For 12 crystals of space group Cm that contain tin, the formation energy, density and mean nearest-neighbour distance were calculated with PBE using SIESTA, and the results are given below.

```
crystal         formation energy (eV/atom)  density (g/cm³)  mean nearest-neighbour distance (Å)
In2GeSnO7                           -1.460             5.53                                 1.94
Si3Ge2Sn3                            0.181             4.44                                 2.56
Si3Ge8Sn3                            0.073             4.65                                 2.51
Si4GeSn4C3                           0.488             4.86                                 2.09
Ge6SnTe6Se                          -0.159             5.73                                 2.85
Si3Ge2Sn                             0.091             3.97                                 2.45
GeSnO3                              -1.309             5.45                                 1.94
Si2Ge3Sn3                            0.143             4.68                                 2.55
Si8GeSn2Pb                           0.197             4.12                                 2.46
ZrSi5SnC5                            0.147             4.30                                 1.96
Si3Ge8Sn2Pb                          0.107             4.99                                 2.52
Ba2ZrHf3Sn2O12                      -3.058             7.45                                 2.18
```

The highest density in the table is found for Ba2ZrHf3Sn2O12 (7.45 g/cm³), the lowest for Si3Ge2Sn (3.97 g/cm³). For most crystals in the table, a higher formation energy is accompanied by a lower density.

Against this tendency, the density of Si4GeSn4C3 (4.86 g/cm³) is higher than that of Si3Ge2Sn (3.97 g/cm³), even though the formation energy of Si4GeSn4C3 (0.488 eV/atom) is higher than that of Si3Ge2Sn (0.091 eV/atom). The average density differs between the 8 crystals that contain silicon (4.50 g/cm³) and the rest of the table (6.04 g/cm³).